### Calculated density of states near the Fermi level, density and volume per atom for crystals of space group I4/mmm

This table holds calculated density of states near the Fermi level, density and volume per atom for 8 crystals of space group I4/mmm. The calculations used LDA and were run in CP2K 2026.2. I did not calculate the mean atomic mass. It comes directly from the chemical formula.

```
crystal	DOS within 0.2 eV of the Fermi level (states/eV per atom)	density (g/cm³)	mean atomic mass (u)	volume per atom (Å³)
Mg4CuO5	0.29	4.358	24	9.174
Co2NiSi6	0.24	5.181	38	12.288
YAg2B2C	0.25	7.165	56	13.066
ScCu2Si2	0.22	5.454	46	13.896
Si2Ge	0.44	4.496	43	15.855
Si2Sn	0.45	5.159	58	18.764
Si2Pb	0.45	7.279	88	20.028
Cd5Te4Se	0.44	7.429	115	25.737
```

- The volume per atom and the density of states near the Fermi level tend to move together in this set: crystals with a larger volume per atom usually have a higher density of states near the Fermi level.
- The tendency does not hold for ScCu2Si2 and Mg4CuO5. With 13.896 Å³ against 9.174 Å³, ScCu2Si2 has the larger volume per atom, but its density of states near the Fermi level, 0.22 states/eV per atom, is lower than that of Mg4CuO5, 0.29 states/eV per atom.
- The same kind of exception appears when I compare Cd5Te4Se with Si2Sn. The volume per atom of Cd5Te4Se is 25.737 Å³ and that of Si2Sn is 18.764 Å³, so Cd5Te4Se has the larger volume per atom. Even so, the density of states near the Fermi level of Cd5Te4Se (0.44 states/eV per atom) is lower than that of Si2Sn (0.45 states/eV per atom).

LDA usually gives volumes slightly smaller than measured, and so densities slightly too high.